We consider 16 crystals that contain calcium. Their minimum direct gaps were calculated with VASP at the G0W0@r2SCAN level and are listed below. All structures were first relaxed with r2SCAN, and the calculations were then performed on them. The mean atomic mass is included for reference. It is derived from the formula, not from the calculations.

| crystal | structure | mean atomic mass (u) | minimum direct gap (eV) |
|---|---|---|---|
| CaWS4 | I4_1/a | 58.69 | 2.17 |
| Ca3HfTiO7 | I4mm | 38.22 | 4.13 |
| Ca2ZrTiO6 | P4/mmm | 31.52 | 3.95 |
| CaWO4 | I4_1/a | 47.99 | 6.33 |
| Ca2ZnO3 | P-3m1 | 32.26 | 5.19 |
| Ca2MgO3 | P-3m1 | 25.41 | 6.63 |
| CaWSe4 | I4_1/a | 89.97 | 1.47 |
| SrCaZr2O6 | P4/mmm | 40.61 | 5.31 |
| Ca3V2O8 | C2/m | 26.93 | 6.00 |
| Ca2TaAlO6 | Fm-3m | 38.41 | 5.78 |
| CaMgC2O6 | R-3 | 18.44 | 9.36 |
| CaMg3Se4 | Cm | 53.61 | 4.28 |
| CaF2 | fluorite | 26.02 | 11.14 |
| SrCaSn2O6 | P4/mmm | 46.11 | 3.79 |
| Ca2CdO3 | P-3m1 | 40.09 | 4.39 |
| Ca3HfSnO7 | I4mm | 44.12 | 5.41 |

A tendency can be seen in the table: a larger minimum direct gap mostly comes with a lower mean atomic mass. Compare CaWO4 with Ca2ZrTiO6. The minimum direct gap is larger for CaWO4 (6.33 eV, against 3.95 eV), while the mean atomic mass of CaWO4 is higher (47.99 u, against 31.52 u). The largest minimum direct gap is found for CaF2 and the smallest for CaWSe4.